**Table of density, formation energy and volume per atom for crystals that contain antimony**

Calculations with r2SCAN in VASP 6.6.1 yield the density, formation energy and volume per atom of the 11 crystals that contain antimony in the table. The mean atomic mass is not a result of the calculations but follows from the formula.

```
crystal,structure,density (g/cm³),formation energy (eV/atom),volume per atom (Å³),mean atomic mass (u)
LiZnSb,P4/nmm,5.2,-0.3986,20.854,64.69
Ga8Sb2As3P3,Pm,5.0,-0.3747,23.196,69.94
AlGa4Sb2As3,Cm,5.1,-0.3664,25.124,77.42
GaInSbAs,Pm,5.5,-0.2736,28.774,95.31
AlGa6Sb7,Imm2,5.3,-0.2332,28.951,92.69
Mg3Sb2As4,P-43m,4.1,-0.2062,28.000,68.46
GeSb2S4,I-4m2,4.6,-0.1434,23.039,63.48
AlGaIn2BSb5,C2,5.4,-0.0255,28.909,94.60
B12Bi2SbAs3P6,Pm,5.4,0.0032,13.886,45.00
AlGaInSb2As,C222,6.3,0.0509,23.349,88.33
AlGa2InSb4,P222_1,6.5,0.0622,24.518,96.04
```

Crystals with a higher mean atomic mass tend to have a larger volume per atom as well. An exception is AlGaInSb2As: its mean atomic mass is higher than that of Mg3Sb2As4 (88.33 u against 68.46 u), yet its volume per atom is smaller (23.349 Å³ against 28.000 Å³).